Calculated electron affinity, mean nearest-neighbour distance and band gap of films that contain sulfur

Calculated values of the electron affinity, mean nearest-neighbour distance and band gap are reported here for 15 films that contain sulfur. All calculations were carried out in the unnamed plane-wave code at the PBE level.

```
crystal            crystal structure    film  electron affinity (eV)  mean nearest-neighbour distance (Å)  band gap (eV)
Ag4GeCS6(010)                     Cm   5.9 Å                   4.597                                 2.13           0.83
Cd4SeS3(11-20)                  P3m1   8.5 Å                   4.289                                 2.52           1.75
RbLuSO(11-20)                    R3m   3.7 Å                   2.004                                 2.38           2.79
Cd6TeSe2S3(10-10)               P31m  19.5 Å                   4.583                                 2.59           1.00
Hg5Te2S3(11-20)                  R3m   6.6 Å                   4.485                                 2.59           1.01
BeS(110)                 zinc blende   5.2 Å                   4.308                                 2.05           2.20
CdS(10-10)                  wurtzite   7.3 Å                   4.346                                 2.48           1.61
Pb3Se2S(001)                    Immm  19.6 Å                   4.178                                 2.96           0.32
SnPb4S5(100)                  I4/mmm   4.2 Å                   3.119                                 2.71           1.64
CdPbSeS(11-20)                   R3m   4.2 Å                   3.366                                 2.56           1.93
Zn3CdS4(11-20)                  P3m1   5.9 Å                   3.804                                 2.32           2.35
CuInS2(11-20)               P6_3/mmc   3.9 Å                   3.975                                 2.26           1.82
SnSeS(110)                      Imma  10.8 Å                   5.279                                 2.60           0.56
Pb4SeS3(11-20)                  R-3m   8.6 Å                   3.334                                 2.77           1.34
MgZn3Se2S2(11-20)               P3m1   4.0 Å                   3.281                                 2.33           2.86
```

Crystals with a larger electron affinity tend to have a smaller band gap. An exception is found in BeS(110) and Pb4SeS3(11-20): the electron affinity of BeS(110) is larger (4.308 eV against 3.334 eV), yet its band gap is larger (2.20 eV against 1.34 eV). Hg5Te2S3(11-20) and Pb3Se2S(001) also depart from the tendency. Although a larger electron affinity is obtained for Hg5Te2S3(11-20) (4.485 eV, compared with 4.178 eV for Pb3Se2S(001)), its band gap of 1.01 eV is larger than the 0.32 eV found for Pb3Se2S(001). Although Pb4SeS3(11-20) and MgZn3Se2S2(11-20) have almost equal electron affinities (3.334 eV and 3.281 eV), their band gaps are clearly different, at 1.34 eV and 2.86 eV.